For 18 crystals of three elements, the table gives the volume per atom, density of states near the Fermi level and Fermi velocity as calculated with r2SCAN in the unnamed plane-wave code. The mean atomic mass needs no calculation, since the formula fixes it.

| crystal | structure | volume per atom (Å³) | mean atomic mass (u) | DOS within 0.2 eV of the Fermi level (states/eV per atom) | mean Fermi velocity (×10⁵ m/s) |
|---|---|---|---|---|---|
| DyPtBi | half-Heusler | 25.241 | 189 | 2.522 | 0.492 |
| Hf2CN | P4/mmm | 12.034 | 96 | 0.207 | 9.523 |
| Al2NiRh | Heusler | 12.611 | 54 | 0.587 | 5.016 |
| LuYCu2 | Heusler | 19.906 | 98 | 0.501 | 5.773 |
| Sc2CN | R-3m | 12.097 | 29 | 0.459 | 4.287 |
| TiTaSi2 | Pmmm | 15.023 | 71 | 0.490 | 5.508 |
| NbRuMo | P3m1 | 15.688 | 97 | 1.165 | 3.932 |
| LaPtSb | P-6m2 | 25.609 | 152 | 0.370 | 3.637 |
| TaAlCu2 | P4/mmm | 13.745 | 84 | 0.440 | 6.486 |
| NbIrRu2 | P4/mmm | 14.606 | 122 | 0.896 | 4.898 |
| NiRhRu2 | P3m1 | 12.940 | 91 | 1.121 | 3.579 |
| InAlSb2 | R-3m | 25.879 | 96 | 0.565 | 7.789 |
| TiAl2Cu | P-6m2 | 14.818 | 41 | 0.423 | 4.188 |
| MgCuBi | half-Heusler | 21.425 | 99 | 0.155 | 7.434 |
| TaMoC2 | R3m | 13.333 | 75 | 0.603 | 3.862 |
| HfW2N | Cmmm | 14.594 | 140 | 0.657 | 3.633 |
| PtIrSi | half-Heusler | 14.924 | 138 | 0.279 | 11.042 |
| AlCuIr2 | P3m1 | 13.598 | 119 | 0.794 | 2.879 |

In most cases, a higher density of states near the Fermi level goes together with a lower Fermi velocity. Compare Al2NiRh with LaPtSb: Al2NiRh has the higher density of states near the Fermi level, 0.587 states/eV per atom against 0.370 states/eV per atom, while its Fermi velocity of 5.016 ×10⁵ m/s is higher than the 3.637 ×10⁵ m/s of LaPtSb. A further case is InAlSb2, which has a higher density of states near the Fermi level than TiAl2Cu (0.565 states/eV per atom and 0.423 states/eV per atom) but a Fermi velocity that is higher than the one for TiAl2Cu (7.789 ×10⁵ m/s versus 4.188 ×10⁵ m/s).